# Density, volume per atom and formation energy calculated for crystals of space group P-3m1

We report here the density, volume per atom and formation energy of 8 crystals of space group P-3m1, as calculated at the rVV10 level in the unnamed code. Unlike the other columns, the mean atomic mass is obtained from the formula rather than from the calculations.

```
crystal      mean atomic mass (u)  density (g/cm³)  volume per atom (Å³)  formation energy (eV/atom)
Ga2Pb2Te5                     132             6.98                31.498                       -0.21
Ge2Sb2Se5                      87             5.51                26.230                       -0.26
ZnCdC2N4                       32             4.35                12.303                       -0.03
NbMo2Sn2S10                    56             4.49                20.784                       -0.64
WSn3Se8                        98             6.31                25.709                       -0.22
Y2O3                           45             5.40                13.884                       -3.74
TaSn4S10                       65             4.73                22.870                       -0.60
InBN2                          38             4.60                13.877                        0.31
```

- Crystals with a higher mean atomic mass generally have a higher density as well.
- The comparison of NbMo2Sn2S10 with Y2O3 runs counter to this trend. Although NbMo2Sn2S10 has the higher mean atomic mass of the two (56 u against 45 u), its density is lower (4.49 g/cm³ against 5.40 g/cm³).
- Since density is the mean atomic mass divided by the volume per atom, the larger volume per atom of NbMo2Sn2S10 (20.784 Å³, compared with 13.884 Å³ for Y2O3) accounts for its lower density, even though its atoms are heavier.
- Ga2Pb2Te5 shows the highest density (6.98 g/cm³) and ZnCdC2N4 the lowest (4.35 g/cm³).